For 9 crystals that contain tantalum, I calculated Drude plasma energy, maximum zone-centre phonon frequency without LO shift and minimum optical phonon frequency with r2SCAN in the unnamed code, and the table collects them.

\begin{tabular}{lrrrr}
\hline
crystal & structure & Drude plasma energy (eV) & max. phonon at Γ, no LO shift (cm⁻¹) & min. optical phonon at Γ (cm⁻¹) \\
\hline
Ta3Ag & Cu3Au type & 5.6 & 193 & 118 \\
Ta2Re3 & R-3m & 6.2 & 201 & 144 \\
TaRhW2 & P4/mmm & 6.1 & 220 & 100 \\
TiTaGe2 & Pmmm & 5.6 & 221 & 82 \\
TaCo2Ir & P4/mmm & 4.5 & 246 & 129 \\
TaAlCo2 & P4/mmm & 5.3 & 358 & 146 \\
TaNbMoP3 & P3m1 & 3.4 & 410 & 143 \\
TiTaC & P3m1 & 4.4 & 628 & 162 \\
Ta2WN3 & P-62m & 4.4 & 666 & 151 \\
\hline
\end{tabular}

For TaNbMoP3 the Drude plasma energy is 3.4 eV, the lowest in the set, whereas Ta2Re3 reaches 6.2 eV, the highest. By and large, the Drude plasma energy is lower for crystals whose maximum zone-centre phonon frequency without LO shift is higher. An exception shows up with TaRhW2, whose maximum zone-centre phonon frequency without LO shift of 220 cm⁻¹ is higher than that of Ta3Ag (193 cm⁻¹). Its Drude plasma energy, 6.1 eV, is nonetheless higher than the 5.6 eV of Ta3Ag.